**Crystals of three elements compared by mean nearest-neighbour distance and band gap**

Below are mean nearest-neighbour distance and band gap of 7 crystals of three elements. None of the values is measured. They were computed in VASP with MN15. Mean atomic mass comes from the chemical formula, not from the calculations.

| crystal | structure | mean atomic mass (u) | mean nearest-neighbour distance (Å) | band gap (eV) |
|---|---|---|---|---|
| In3As2P | I-4m2 | 87.55 | 2.583 | 1.6 |
| InAgSe2 | I-42d | 95.16 | 2.601 | 2.1 |
| ZrTeO | P4/nmm | 78.27 | 2.462 | 2.7 |
| ZrSeO | P4/nmm | 62.06 | 2.412 | 3.0 |
| Ga3As2P | I-4m2 | 65.00 | 2.404 | 3.0 |
| Al3As2P | I-4m2 | 43.63 | 2.407 | 3.2 |
| ZrSO | P4/nmm | 46.43 | 2.362 | 3.3 |

The mean atomic mass and the band gap tend to move in opposite directions. Crystals with a higher mean atomic mass mostly have a smaller band gap. The trend fails for InAgSe2 and In3As2P. By mean atomic mass, InAgSe2 is ahead: 95.16 u against 87.55 u. By band gap, the result is larger for InAgSe2: 2.1 eV against 1.6 eV. At the top of the band gap range is ZrSO, with 3.3 eV. At the bottom is In3As2P, with 1.6 eV. The 3 crystals that contain oxygen have a mean band gap of 3.0 eV. The others average 2.5 eV. One element steps down its group in the series ZrSO 3.3 eV, ZrSeO 3.0 eV, ZrTeO 2.7 eV. Each step lowers the band gap.